The work function and density of states near the Fermi level given here for 15 films that contain zinc are results of PBE calculations carried out with VASP 6.6.1. All structures had been relaxed with PBEsol before the values were calculated.

```
crystal          crystal structure                     film  work function (eV)  DOS within 0.2 eV of the Fermi level (states/eV per atom)
ZnCo2Sn(110)                P4/mmm                    4.3 Å                 4.4                                                       1.31
Zr2ZnPd(110)                     –  10 Å, Pd at the surface                 4.2                                                       1.23
Ti2Zn(001)                  I4/mmm                   21.4 Å                 4.0                                                       1.19
ZnRu2Si(110)                P4/mmm                    8.2 Å                 4.7                                                       1.04
Ti2ZnSi(110)                  Pmmm                    8.9 Å                 4.5                                                       1.02
TiZn2Pd(110)                P4/mmm                    4.2 Å                 4.4                                                       0.95
Ti2ZnPd(110)                     –   9 Å, Pd at the surface                 4.2                                                       0.90
Hf4ZnSn(010)                  C2/m                    7.3 Å                 3.7                                                       0.90
TiZn3(111)              Cu3Au type                    8.9 Å                 4.0                                                       0.86
Ti2ZnAl(110)                     –   9 Å, Al at the surface                 4.6                                                       0.84
ZnAlGa2Co4(110)                  –   8 Å, Zn at the surface                 4.8                                                       0.84
LiZn(110)                CsCl type                    4.3 Å                 3.0                                                       0.56
Zn2Al10Cd3(100)                  –   7 Å, Zn at the surface                 4.2                                                       0.41
ZnCu2Hg(110)                  Pmmm                    8.6 Å                 4.5                                                       0.34
Li2ZnGe(110)                 F-43m                   10.8 Å                 3.3                                                       0.15
```

The work function and the density of states near the Fermi level do not appear to be related in any clear way here. The density of states near the Fermi level ranges from 0.15 states/eV per atom for Li2ZnGe(110) to 1.31 states/eV per atom for ZnCo2Sn(110).